The following data cover 8 crystals of space group C222. Their formation energy, volume per atom and density were calculated with MACE-MPA-0, using MACE 0.3.16. The column of mean atomic mass follows directly from each formula rather than from the calculations.

| crystal | formation energy (eV/atom) | volume per atom (Å³) | density (g/cm³) | mean atomic mass (u) |
|---|---|---|---|---|
| TiTa3Si8 | -0.4890 | 14.42 | 7.825 | 68 |
| CuSn8Sb | 0.0581 | 27.02 | 6.976 | 113 |
| ZrHf2TiO8 | -3.5328 | 13.81 | 6.254 | 52 |
| ZrHf2TiSe8 | -1.1111 | 26.43 | 5.904 | 94 |
| SiSn | 0.3004 | 21.79 | 5.594 | 73 |
| Zr3HfSe8 | -1.1831 | 27.51 | 5.452 | 90 |
| NbAl6Mo2 | -0.2323 | 15.84 | 5.204 | 50 |
| ZrHf2TiS8 | -1.3575 | 22.75 | 4.578 | 63 |

Of the crystals listed, Zr3HfSe8 has the largest volume per atom (27.51 Å³) and ZrHf2TiO8 the smallest volume per atom (13.81 Å³). Where the mean atomic mass is higher, the volume per atom is generally larger too. The tendency does not hold for TiTa3Si8 and NbAl6Mo2. Here the crystal with the higher mean atomic mass, TiTa3Si8 (68 u against 50 u), has the smaller volume per atom (14.42 Å³ against 15.84 Å³).